Table of band gap and effective hole mass for crystals that contain selenium

All 7 crystals that contain selenium in the table were run through GPAW with PBEsol+D3 to obtain their band gap and effective hole mass.

```
crystal           band gap (eV)  hole mass (mₑ)
ZnCdSe2 (P3m1)            0.742             0.2
GaInSe2 (P-3m1)           0.417             0.1
MgSe (wurtzite)           2.626             0.5
MgSe (rock salt)          1.809             0.3
Ga3InSe4 (P3m1)           0.516             0.2
Mg3ZnSe4 (P-43m)          2.200             0.4
Ba4SeS3 (Pm-3m)           1.871             0.5
```

- Set side by side, band gap and effective hole mass mostly move in the same direction, a larger band gap going with a larger effective hole mass.
- Compared with Ba4SeS3, Mg3ZnSe4 has a larger band gap, 2.200 eV against 1.871 eV, and nevertheless a smaller effective hole mass, 0.4 mₑ against 0.5 mₑ.
- Looking down the band gap column, the values run from 0.417 eV for GaInSe2 to 2.626 eV for MgSe (wurtzite).

Band gaps from PBEsol+D3 typically fall short of measured values.